Calculated elastic constant C13, Debye temperature, elastic constant C33 and elastic constant C44 of crystals that contain antimony

We report the elastic constant C13, Debye temperature, elastic constant C33 and elastic constant C44 of 7 crystals that contain antimony. The values were obtained from r2SCAN+SOC calculations in the unnamed code.

```
crystal    structure  C13 (GPa)  elastic Debye temperature (K)  C33 (GPa)  C44 (GPa)
Al4SbAsP2        R3m         38                          423.6     154.40         38
Ga4SbAsP2        R3m         33                          355.5     153.28         41
Ga7Sb3P4          R3         32                          352.6     148.72         41
Ga7Sb3As4         R3         29                          309.9     132.56         37
GaInSbAs         R3m         27                          257.2     110.45         27
In4SbAsP2        R3m         32                          251.8     109.74         25
AlIn2Sb3       P-3m1         50                          185.8      70.72         32
```

The series Al4SbAsP2 38 GPa, Ga4SbAsP2 41 GPa, In4SbAsP2 25 GPa replaces one element by the next one down its group. The elastic constant C44 does not follow this order in a single direction. Crystals with a higher elastic constant C44 tend to have a higher elastic constant C33 as well.

Ga7Sb3P4 and Al4SbAsP2 run against this tendency. Ga7Sb3P4 has the higher elastic constant C44 of the two (41 GPa against 38 GPa), yet its elastic constant C33 is lower (148.72 GPa against 154.40 GPa). The mean elastic constant C44 is 28 GPa among the 3 crystals that contain indium and 39 GPa among the others.